## Computed maximum zone-centre phonon frequency without LO shift and shear modulus for a set of crystals that contain antimony

For 8 crystals that contain antimony, the maximum zone-centre phonon frequency without LO shift and shear modulus listed here were calculated with PET-MAD-S 1.6, using UPET.

```
crystal,structure,"max. phonon at Γ, no LO shift (cm⁻¹)",shear modulus (GPa)
Li2SbPO6,R-3,862.5,130.8
Al4SbAs3,P-43m,379.1,36.7
AlGaSbP,Pmm2,392.5,35.6
Ga2SbAsN2,P3m1,547.0,24.6
SnSb7,R-3,126.9,19.9
CuAg5Sb2,Pmm2,145.2,16.4
Cd3SbAs,Cmme,177.9,12.3
NaScBi2Sb2,Amm2,165.0,9.8
```

As a rule, the shear modulus tends to be higher where the maximum zone-centre phonon frequency without LO shift is higher. An exception appears with Ga2SbAsN2 and Al4SbAs3. Although Ga2SbAsN2 has the higher maximum zone-centre phonon frequency without LO shift (547.0 cm⁻¹ against 379.1 cm⁻¹), its shear modulus of 24.6 GPa is lower than the 36.7 GPa of Al4SbAs3. At the top of the range in shear modulus stands Li2SbPO6 with 130.8 GPa, while NaScBi2Sb2, with 9.8 GPa, sits at the bottom.